The table lists the substitution energy, distance to the site's neighbours, density of states near the Fermi level and change in volume per atom of 12 molybdenum-doped crystals, calculated with PBEsol in the unnamed code.

| crystal | crystal structure | defect | substitution energy (eV) | mean distance to neighbours (Å) | DOS within 0.4 eV of the Fermi level (states/eV per atom) | change in volume (%) |
|---|---|---|---|---|---|---|
| TiS | WC type | Mo-doped, cell of 36 atoms | 2.16 | 2.4600 | 0.369 | -0.216 |
| Nb2Ni | I4/mcm | Mo-doped, cell of 24 atoms | 0.31 | 2.9492 | 1.053 | -0.649 |
| Rh | fcc | Mo-doped, cell of 27 atoms | -1.26 | 2.6498 | 1.224 | 0.379 |
| Nb3S4 | P6_3/m | Mo-doped, cell of 28 atoms | 0.95 | 2.5590 | 0.363 | -0.533 |
| Cr23C6 | Fm-3m | Mo-doped, cell of 29 atoms | 0.80 | 2.1531 | 0.830 | 1.739 |
| Re | hcp | Mo-doped, cell of 36 atoms | 0.52 | 2.7583 | 0.848 | 0.188 |
| MnAlFe2 | Heusler | Mo-doped, cell of 32 atoms | 1.34 | 2.4932 | 0.921 | 1.952 |
| TiCr2 | cubic Laves | Mo-doped, cell of 24 atoms | 0.34 | 2.4659 | 0.681 | 1.672 |
| Zr2HfTiN4 | P2/m | Mo-doped, cell of 32 atoms | 2.89 | 2.2483 | 0.350 | -1.169 |
| ZrN | rock salt | Mo-doped, cell of 32 atoms | 3.24 | 2.2753 | 0.322 | -1.083 |
| TaNb4N5 | P-6m2 | Mo-doped, cell of 40 atoms | 1.24 | 2.1964 | 0.104 | -0.374 |
| ReW6 | C2/m | Mo-doped, cell of 28 atoms | -0.30 | 2.7181 | 0.596 | 0.193 |

At the ends of the range of the density of states near the Fermi level stand Mo-doped Rh (1.224 states/eV per atom) and Mo-doped TaNb4N5 (0.104 states/eV per atom). The substitution energy and the density of states near the Fermi level tend to move in opposite directions, a higher substitution energy usually being accompanied by a lower density of states near the Fermi level. One departure from this is found for Mo-doped MnAlFe2 compared with Mo-doped ReW6. The substitution energy is higher for Mo-doped MnAlFe2 (1.34 eV against -0.30 eV), but the density of states near the Fermi level is higher (0.921 states/eV per atom against 0.596 states/eV per atom). The 3 crystals that contain nitrogen have a mean density of states near the Fermi level of 0.259 states/eV per atom, the others one of 0.765 states/eV per atom.

The defects are neutral, and their energies are given for atoms exchanged with the pure elements.